For 14 crystals of space group P1 that contain tellurium, the table gives lattice parameter b and volume per atom as calculated with PET-MAD-S 1.6 in UPET 0.3.1. Only the formula is needed for the mean atomic mass, so this column is not a calculated result.

| crystal | mean atomic mass (u) | b (Å) | volume per atom (Å³) |
|---|---|---|---|
| Cd12TeSeS10 | 78.2 | 8.44 | 26.3 |
| ZnCu2GeTe2Se2 | 84.8 | 5.83 | 24.4 |
| Zn4Cd8Te4Se3S5 | 86.2 | 8.49 | 27.1 |
| Al2CuAgTe4 | 92.0 | 7.54 | 29.2 |
| HgCdTe2 | 142.1 | 7.93 | 31.7 |
| In2CdTe4 | 121.8 | 7.76 | 36.1 |
| Zn3Cd3Te4SeS | 96.2 | 8.65 | 29.0 |
| Hf2Sn2TeSe2S5 | 86.7 | 7.57 | 25.2 |
| Cd4HgTe4Se | 124.0 | 7.93 | 34.0 |
| Ga2In6Te6SeS | 106.6 | 8.56 | 27.6 |
| ZnCu2GeTeSe3 | 78.7 | 5.73 | 23.1 |
| Li2ZnGeTe2Se2 | 70.6 | 6.13 | 26.5 |
| CdHg4Te4Se | 150.4 | 7.95 | 34.2 |
| Zn4Cd8Te4SeS7 | 82.3 | 8.45 | 26.5 |

The volume per atom is largest for In2CdTe4 (36.1 Å³) and smallest for ZnCu2GeTeSe3 (23.1 Å³). As a rule, a larger volume per atom goes with a higher mean atomic mass in this table. Li2ZnGeTe2Se2 runs against this: its volume per atom is larger than that of ZnCu2GeTe2Se2 (26.5 Å³ against 24.4 Å³), yet its mean atomic mass, 70.6 u, is lower than the 84.8 u of ZnCu2GeTe2Se2. On average, the volume per atom is 33.3 Å³ for the 3 crystals that contain mercury and 27.4 Å³ for the others.